# Overview of band gap, mean nearest-neighbour distance, formation energy and density in crystals that contain calcium

Each of the 13 crystals that contain calcium in the table was calculated with r2SCAN in VASP, and the columns give the resulting band gap, mean nearest-neighbour distance, formation energy and density.

```json
[
  {"crystal": "Na2CaSiO4 (I-42m)", "band gap (eV)": 4.6, "mean nearest-neighbour distance (Å)": 1.8882, "formation energy (eV/atom)": -2.67, "density (g/cm³)": 2.96},
  {"crystal": "SrCaZrHfO6 (F-43m)", "band gap (eV)": 4.1, "mean nearest-neighbour distance (Å)": 2.2188, "formation energy (eV/atom)": -3.59, "density (g/cm³)": 5.90},
  {"crystal": "Ca2YNbO6 (Cc)", "band gap (eV)": 3.8, "mean nearest-neighbour distance (Å)": 2.0668, "formation energy (eV/atom)": -3.30, "density (g/cm³)": 4.04},
  {"crystal": "CaMg5W2O12 (P-1)", "band gap (eV)": 3.1, "mean nearest-neighbour distance (Å)": 1.9533, "formation energy (eV/atom)": -2.77, "density (g/cm³)": 5.50},
  {"crystal": "Ca3ZnO4 (Imm2)", "band gap (eV)": 2.7, "mean nearest-neighbour distance (Å)": 2.1686, "formation energy (eV/atom)": -2.69, "density (g/cm³)": 3.40},
  {"crystal": "SrCaTi2O6 (I4mm)", "band gap (eV)": 2.4, "mean nearest-neighbour distance (Å)": 2.0386, "formation energy (eV/atom)": -3.46, "density (g/cm³)": 4.48},
  {"crystal": "CaZn3O4 (Cm)", "band gap (eV)": 1.8, "mean nearest-neighbour distance (Å)": 1.9987, "formation energy (eV/atom)": -1.95, "density (g/cm³)": 4.74},
  {"crystal": "CaHfS3 (P3m1)", "band gap (eV)": 1.4, "mean nearest-neighbour distance (Å)": 2.6153, "formation energy (eV/atom)": -1.81, "density (g/cm³)": 4.75},
  {"crystal": "CaZn5O6 (P3m1)", "band gap (eV)": 1.2, "mean nearest-neighbour distance (Å)": 1.9892, "formation energy (eV/atom)": -1.84, "density (g/cm³)": 5.03},
  {"crystal": "Ca2C (antifluorite)", "band gap (eV)": 0.4, "mean nearest-neighbour distance (Å)": 2.7157, "formation energy (eV/atom)": 0.20, "density (g/cm³)": 2.48},
  {"crystal": "Ca2ZnTe3 (P6_322)", "band gap (eV)": 0.0, "mean nearest-neighbour distance (Å)": 3.0971, "formation energy (eV/atom)": -1.24, "density (g/cm³)": 4.86},
  {"crystal": "Ca2Cu (Pnma)", "band gap (eV)": 0.0, "mean nearest-neighbour distance (Å)": 3.0347, "formation energy (eV/atom)": -0.02, "density (g/cm³)": 2.75},
  {"crystal": "CaRu2P2 (I4/mmm)", "band gap (eV)": 0.0, "mean nearest-neighbour distance (Å)": 2.4919, "formation energy (eV/atom)": -1.01, "density (g/cm³)": 6.23}
]
```

Crystals with a larger band gap mostly have a lower formation energy, though not without exception. Na2CaSiO4 has a larger band gap than SrCaTi2O6 (4.6 eV against 2.4 eV), yet its formation energy is higher: -2.67 eV/atom against -3.46 eV/atom. Likewise, Ca2C has a larger band gap than Ca2ZnTe3, with 0.4 eV against 0.0 eV, and yet the formation energy of Ca2C, at 0.20 eV/atom, is higher than the value of -1.24 eV/atom for Ca2ZnTe3. The formation energy ranges from -3.59 eV/atom for SrCaZrHfO6 to 0.20 eV/atom for Ca2C. The 8 crystals that contain oxygen have a mean formation energy of -2.78 eV/atom, the others a mean of -0.78 eV/atom.

It is not clear from calculations of this kind whether all of these crystals can be made. Some are known only on paper.